Calculated density and volume per atom for elemental crystals

Calculated density and volume per atom of 11 elemental crystals (LDA, VASP).

\begin{tabular}{lrr}
\hline
crystal & density (g/cm³) & volume per atom (Å³) \\
\hline
Li (hcp) & 0.6 & 18.8 \\
Na (hcp) & 1.1 & 33.3 \\
Ca (P6/mmm) & 1.7 & 38.5 \\
Se (bcc) & 6.9 & 19.0 \\
La (bcc) & 7.0 & 33.1 \\
Cd (P6/mmm) & 9.0 & 20.7 \\
Fe (Pm-3n) & 9.3 & 10.0 \\
Cu (P6/mmm) & 9.5 & 11.1 \\
Mo (P6\_3/mmc) & 10.4 & 15.3 \\
Ru (P6\_3/mmc) & 12.7 & 13.2 \\
Ir (P6\_3/mmc) & 22.9 & 14.0 \\
\hline
\end{tabular}

The largest volume per atom belongs to Ca, at 38.5 Å³. The smallest volume per atom belongs to Fe, at 10.0 Å³. In most cases a crystal with a larger volume per atom has a lower density. The trend does not hold for La and Li. La has the larger volume per atom, 33.1 Å³ against 18.8 Å³, but its density is higher, 7.0 g/cm³ against 0.6 g/cm³. La has the larger volume per atom yet is denser than Li, because its atoms are heavier on average: 138.9 u against 6.9 u.